### Crystals that contain indium: density and mean nearest-neighbour distance

This table covers 6 crystals that contain indium. Their density and mean nearest-neighbour distance were calculated in VASP at the r2SCAN+SOC level. Mean atomic mass is set by the formula alone and is not a calculated quantity.

| crystal | density (g/cm³) | mean nearest-neighbour distance (Å) | mean atomic mass (u) |
|---|---|---|---|
| InN (rock salt) | 8.4 | 2.33 | 64.4 |
| ScIn3 (Cu3Au type) | 7.1 | 3.18 | 97.4 |
| GaInO3 (R32) | 6.9 | 2.03 | 46.5 |
| In5Sb3As2 (I-4m2) | 5.6 | 2.74 | 108.9 |
| AlIn2Sb2As (Pm) | 5.2 | 2.64 | 95.8 |
| InF3 (ReO3 type) | 4.0 | 2.07 | 43.0 |

Crystals with a higher mean atomic mass tend to have a larger mean nearest-neighbour distance as well. Compare GaInO3 and InF3: GaInO3 has the higher mean atomic mass, 46.5 u against 43.0 u, yet its mean nearest-neighbour distance of 2.03 Å is smaller than the 2.07 Å found for InF3. In this set, the mean nearest-neighbour distance is largest for ScIn3 (3.18 Å) and smallest for GaInO3 (2.03 Å).